**Computed elastic constant C13, volume per atom, minimum optical phonon frequency and Debye temperature for a set of crystals that contain selenium**

The table below gives the elastic constant C13, volume per atom, minimum optical phonon frequency and Debye temperature for 15 crystals that contain selenium. All values were obtained from MACE-MPA-0 calculations carried out in MACE.

```
crystal,C13 (GPa),volume per atom (Å³),min. optical phonon at Γ (cm⁻¹),elastic Debye temperature (K)
ZnAlSeN (R3m),69.66,15.707,114.81,377
Al3CuP2Se2 (P-4m2),61.15,21.507,53.67,363
HfZnCu2Se4 (I-42m),51.09,23.672,44.02,183
Cu2HgSiSe4 (I-42m),47.87,23.392,36.03,216
In3AgP2Se2 (P-4m2),42.63,27.829,29.74,206
MgPbSe2 (R-3m),36.83,25.467,56.44,231
Zn8Se3S5 (P3m1),35.63,21.518,27.93,306
Zn5HgSe3S3 (P3m1),34.47,23.075,26.98,261
Mg4Ta2Se9 (P-3c1),32.07,23.734,27.22,196
Mg4TeSe2S (P3m1),32.06,27.869,22.52,249
Mg2Zn3Se4S (R3m),31.69,24.367,31.90,267
CuGeBiSe (R3m),30.19,26.671,35.80,168
Zn2TeSe (R3m),27.35,26.690,44.63,228
BaSnSeO2 (P4/mmm),26.26,20.573,-110.56,324
Cd4As2Se (P-6m2),18.71,31.078,-34.61,156
```

The highest elastic constant C13 in the table belongs to ZnAlSeN (69.66 GPa) and the lowest elastic constant C13 to Cd4As2Se (18.71 GPa). For the majority of entries, a crystal whose elastic constant C13 is higher than that of another also has a higher minimum optical phonon frequency. Comparing Zn8Se3S5 and Zn2TeSe shows a deviation from this behaviour, since Zn8Se3S5 combines a higher elastic constant C13 (35.63 GPa against 27.35 GPa) with a minimum optical phonon frequency that is lower (27.93 cm⁻¹ against 44.63 cm⁻¹). As is customary, the table gives imaginary phonon frequencies with a negative sign, and each of them signals that the structure in this form is unstable.